### Films with (111) faces: ionisation energy, electron affinity and minimum direct gap

What follows is a table of 14 films with (111) faces. The ionisation energy, electron affinity and minimum direct gap in it were calculated at the r2SCAN level with VASP 6.6.1. The crystal structures were relaxed beforehand with PBEsol, not with the method used for these values.

\begin{tabular}{lrrrrr}
\hline
crystal & crystal structure & film & ionisation energy (eV) & electron affinity (eV) & minimum direct gap (eV) \\
\hline
Cs2SnI6(111) & Fm-3m & 13.3 Å & 5.9 & 5.3 & 0.6 \\
Ag2O(111) & – & 11 Å, O at the surface & 5.1 & 4.5 & 0.6 \\
Cs2TeI6(111) & Fm-3m & 20.1 Å & 5.9 & 4.3 & 1.6 \\
Cu2O(111) & Pn-3m & 9.8 Å & 4.9 & 4.1 & 0.7 \\
Si(111) & diamond & 6.3 Å, H-capped & 5.1 & 3.4 & 2.4 \\
Sr3Cl2F4(111) & – & 10 Å, Cl at the surface & 9.0 & 3.0 & 6.0 \\
CaBrCl(111) & – & 8 Å, Br at the surface & 7.8 & 2.3 & 5.6 \\
CaClF(111) & – & 8 Å, F at the surface & 6.5 & 1.1 & 5.7 \\
Na2O(111) & antifluorite & 19.2 Å & 3.2 & 1.1 & 2.1 \\
CaF2(111) & fluorite & 6.2 Å & 8.5 & 0.9 & 7.7 \\
Sr3H2F4(111) & – & 10 Å, H at the surface & 5.9 & 0.9 & 5.3 \\
SrF2(111) & fluorite & 16.6 Å & 8.1 & 0.8 & 7.4 \\
Ca2OsH6(111) & Fm-3m & 4.1 Å & 3.8 & 0.8 & 3.0 \\
C(111) & diamond & 4.1 Å, H-capped & 4.2 & 0.7 & 3.5 \\
\hline
\end{tabular}

Looking down the columns, crystals with a larger minimum direct gap usually show a smaller electron affinity. Compare Sr3Cl2F4(111) with Ca2OsH6(111). Although Sr3Cl2F4(111) has the larger minimum direct gap, 6.0 eV against 3.0 eV, its electron affinity of 3.0 eV is larger than that of Ca2OsH6(111), 0.8 eV. Another exception: CaF2(111) has a larger minimum direct gap than C(111) (7.7 eV against 3.5 eV), but its electron affinity is larger, 0.9 eV compared with 0.7 eV.